### Calculated shear modulus, density, bulk modulus and volume per atom: crystals that contain bismuth

Below are shear modulus, density, bulk modulus and volume per atom for 10 crystals that contain bismuth. The values were computed with SevenNet-l3i5+D3(BJ), using SevenNet 0.13.0.

```
crystal             shear modulus (GPa)  density (g/cm³)  bulk modulus (GPa)  volume per atom (Å³)
Bi4Sb4Te10SeS (P1)                   16             7.14               36.60                31.493
BiSb3Te2Se4 (Pm)                     17             6.74               37.25                28.237
ScBiO4 (I-4)                          6             3.11                9.96                28.335
TaBi2SbO8 (P2/c)                     35             7.44              113.72                15.786
TaNbBi2O8 (P2/c)                     32             7.18              124.79                15.803
Ca4BiAsO (Cmcm)                      18             4.49               52.03                24.313
Cd3Bi2S2Cl8 (C2/m)                   10             4.66               31.67                26.229
BiSbTeSe2 (R-3m)                     16             7.07               32.20                28.944
Bi4Te4SO (P2/m)                      15             8.17               41.08                28.351
Bi3SbBr4O4 (I4mm)                    22             7.67               37.36                20.438
```

Of the crystals listed, TaBi2SbO8 has the highest shear modulus and ScBiO4 the lowest. As a tendency, bulk modulus is higher in crystals whose shear modulus is higher. Against the tendency: shear modulus 17 GPa for BiSb3Te2Se4 and 15 GPa for Bi4Te4SO, bulk modulus 37.25 GPa and 41.08 GPa. The bulk modulus of BiSb3Te2Se4 is thus lower despite its higher shear modulus.